# Calculated gap between filled and empty levels and defect formation energy for point defects in crystals that contain aluminium

We calculated the gap between filled and empty levels and defect formation energy for 14 point defects in crystals that contain aluminium, using r2SCAN in VASP, and collected the results in the table that follows.

```
crystal      crystal structure                                             defect  gap between filled and empty levels (eV)  defect formation energy (eV)
AlIn4AsP4                  R3m  Al-on-In antisite (site 3 of 4), cell of 30 atoms                                      1.01                        -0.626
AlCuCl4                  P-42c                  Cu interstitial, cell of 25 atoms                                      0.29                         2.806
Al12Sb2AsP9                 Cm   P-on-Al antisite (site 8 of 8), cell of 24 atoms                                      0.21                         3.412
Al3GaSbAs3                 R3m                As-on-Ga antisite, cell of 32 atoms                                      0.52                         1.891
AlGaAsP                   Pmm2  As-on-Al antisite (site 3 of 3), cell of 24 atoms                                      0.00                         3.002
Al3Ga5As8                 P3m1  As-on-Ga antisite (site 2 of 5), cell of 48 atoms                                      0.46                         2.309
GaAlN2                     R3m                Ga-on-Al antisite, cell of 28 atoms                                      3.11                         1.969
AlGaO3                     R32                   H interstitial, cell of 41 atoms                                      0.00                         4.069
Y2ScAlO6                    R3   Sc-on-Y antisite (site 2 of 2), cell of 40 atoms                                      4.98                         0.567
Al4Ga2P3N3                P3m1          N vacancy (site 1 of 3), cell of 47 atoms                                      0.00                         4.405
AlGa3O6                     R3         Ga vacancy (site 2 of 3), cell of 39 atoms                                      0.31                         9.589
Al2InP3                   Pmm2          P vacancy (site 3 of 4), cell of 23 atoms                                      0.00                         3.973
Al3Ga5N8                  P3m1         Ga vacancy (site 5 of 5), cell of 47 atoms                                      0.42                         7.356
YScAlN3                     Cm          Y vacancy (site 2 of 2), cell of 23 atoms                                      0.00                         8.501
```

Looking across the table, a larger gap between filled and empty levels tends to come with a lower defect formation energy. Compare the Ga vacancy in AlGa3O6 with the As-on-Al antisite in AlGaAsP. The gap between filled and empty levels is larger for the Ga vacancy in AlGa3O6 (0.31 eV against 0.00 eV), but the defect formation energy of the Ga vacancy in AlGa3O6 is higher (9.589 eV against 3.002 eV).

These are neutral defects, and each energy is for atoms exchanged with the pure elements.